The minimum optical phonon frequency, elastic constant C44 and transverse speed of sound of crystals that contain copper from calculations

Below, the table shows the minimum optical phonon frequency, elastic constant C44 and transverse speed of sound of 9 crystals that contain copper, as we calculate them with PET-OMat-S in UPET.

```json
[
  {"crystal": "CoNi2Cu", "structure": "P4mm", "min. optical phonon at Γ (cm⁻¹)": 138, "C44 (GPa)": 116, "transverse speed of sound (km/s)": 3.0},
  {"crystal": "Fe6CuPt", "structure": "P4/mmm", "min. optical phonon at Γ (cm⁻¹)": 108, "C44 (GPa)": 93, "transverse speed of sound (km/s)": 2.1},
  {"crystal": "NiCuRu2", "structure": "R-3m", "min. optical phonon at Γ (cm⁻¹)": 85, "C44 (GPa)": 91, "transverse speed of sound (km/s)": 3.1},
  {"crystal": "TiAlCoCu", "structure": "P4mm", "min. optical phonon at Γ (cm⁻¹)": 143, "C44 (GPa)": 85, "transverse speed of sound (km/s)": 3.0},
  {"crystal": "Cu3Au", "structure": "Cu3Au type", "min. optical phonon at Γ (cm⁻¹)": 115, "C44 (GPa)": 60, "transverse speed of sound (km/s)": 1.9},
  {"crystal": "InCu2Sn", "structure": "P-6m2", "min. optical phonon at Γ (cm⁻¹)": 105, "C44 (GPa)": 35, "transverse speed of sound (km/s)": 1.6},
  {"crystal": "Ca3FeCu2O6", "structure": "P4/mmm", "min. optical phonon at Γ (cm⁻¹)": 74, "C44 (GPa)": 31, "transverse speed of sound (km/s)": 3.6},
  {"crystal": "CuAg", "structure": "P3m1", "min. optical phonon at Γ (cm⁻¹)": 51, "C44 (GPa)": 27, "transverse speed of sound (km/s)": 1.8},
  {"crystal": "CaTiCuH6", "structure": "F-43m", "min. optical phonon at Γ (cm⁻¹)": -281, "C44 (GPa)": 26, "transverse speed of sound (km/s)": 3.0}
]
```

Of all the crystals here, Ca3FeCu2O6 shows the highest transverse speed of sound, at 3.6 km/s, while InCu2Sn shows the lowest transverse speed of sound, at 1.6 km/s. Sorting the crystals by elastic constant C44 does not bring the transverse speed of sound into any clear order. The table reports imaginary frequencies with a minus sign. Such a frequency tells us that this form of the structure is not stable.